Calculated lattice parameter a and density for crystals of space group I-42m that contain tellurium

Using CP2K with PBEsol, we calculated the lattice parameter a and density of 7 crystals of space group I-42m that contain tellurium. The table summarises these values.

\begin{tabular}{lrr}
\hline
crystal & a (Å) & density (g/cm³) \\
\hline
MnAg2GeTe4 & 7.8791 & 6.95 \\
Cu3PTe4 & 5.9464 & 5.87 \\
Au3PTe4 & 6.2339 & 7.86 \\
TiCdCu2Te4 & 6.1374 & 5.76 \\
Rb3NbTe4 & 7.8392 & 3.18 \\
Ag3PTe4 & 6.3201 & 5.90 \\
Cu2HgPbTe4 & 6.2902 & 6.91 \\
\hline
\end{tabular}

Among these crystals, MnAg2GeTe4 has the largest lattice parameter a, at 7.8791 Å, and Cu3PTe4 the smallest lattice parameter a, at 5.9464 Å. Knowing the density of a crystal here tells us little about its lattice parameter a. Although MnAg2GeTe4 and Cu2HgPbTe4 share nearly the same density, 6.95 g/cm³ and 6.91 g/cm³, they differ clearly in lattice parameter a, which is 7.8791 Å for MnAg2GeTe4 and 6.2902 Å for Cu2HgPbTe4.